**Lattice parameters a of crystals of space group Fd-3m that contain oxygen**

Here are the calculated lattice parameters a of 7 crystals of space group Fd-3m that contain oxygen. Method: r2SCAN, run in the unnamed code. Mean atomic masses come from the formulas, not from the calculations.

| crystal | mean atomic mass (u) | a (Å) |
|---|---|---|
| In2Ge2O7 | 44.3 | 9.7402 |
| Sn2Sb2O7 | 53.9 | 10.5219 |
| GeO2 | 34.9 | 7.9175 |
| Y2Pt2O7 | 61.8 | 10.1851 |
| CsSe2O6 | 43.0 | 9.7997 |
| CsOs2O6 | 67.7 | 10.1505 |
| Ni3O4 | 34.3 | 8.0318 |

Of all crystals here, Sn2Sb2O7 has the largest lattice parameter a (10.5219 Å) and GeO2 the smallest lattice parameter a (7.9175 Å). A larger lattice parameter a tends to go with a higher mean atomic mass. The trend fails for Sn2Sb2O7 and CsOs2O6. Sn2Sb2O7 has the larger lattice parameter a of the two, 10.5219 Å against 10.1505 Å. Still, its mean atomic mass is lower, at 53.9 u against 67.7 u.